Surface energy and mean nearest-neighbour distance of films with (100) faces

In this table, 14 films with (100) faces appear with their surface energy and mean nearest-neighbour distance. None of the numbers were measured. All were calculated with PBEsol in VASP.

| crystal | crystal structure | film | surface energy (J/m²) | mean nearest-neighbour distance (Å) |
|---|---|---|---|---|
| IrRe3(100) | I4/mmm | 7.7 Å | 3.9 | 2.59 |
| RuC2(100) | Pmmn | 3.8 Å | 3.5 | 1.59 |
| W2MoSi6(100) | C2/m | 15.6 Å | 2.8 | 2.56 |
| Ti2V2CN(100) | C2/m | 6.8 Å | 2.7 | 1.98 |
| CoMo2S4(100) | C2/m | 16.6 Å | 2.6 | 2.27 |
| Co2Pd(100) | Immm | 3.9 Å | 2.4 | 2.38 |
| ZnSiN2(100) | Pna2_1 | 13.1 Å | 2.1 | 1.77 |
| Al4RuOs(100) | C2/m | 12.5 Å | 2.0 | 2.58 |
| TaNbSb2(100) | Imm2 | 5.5 Å | 1.8 | 2.79 |
| AgAu3Pd2(100) | C2/m | 9.3 Å | 1.2 | 2.79 |
| NiPdSi2(100) | P2_1 | 13.4 Å | 1.1 | 2.36 |
| TaVO4(100) | I-4m2 | 3.9 Å | 0.7 | 1.89 |
| LiBiTeSe(100) | Pmn2_1 | 4.4 Å | 0.2 | 2.75 |
| VSbO4(100) | I-4m2 | 3.9 Å | -0.2 | 1.80 |

Between mean nearest-neighbour distance and surface energy there is no evident trend across the listed crystals. Similar mean nearest-neighbour distance (2.59 Å for IrRe3(100), 2.58 Å for Al4RuOs(100)) goes here with a clearly different surface energy (3.9 J/m² and 2.0 J/m²).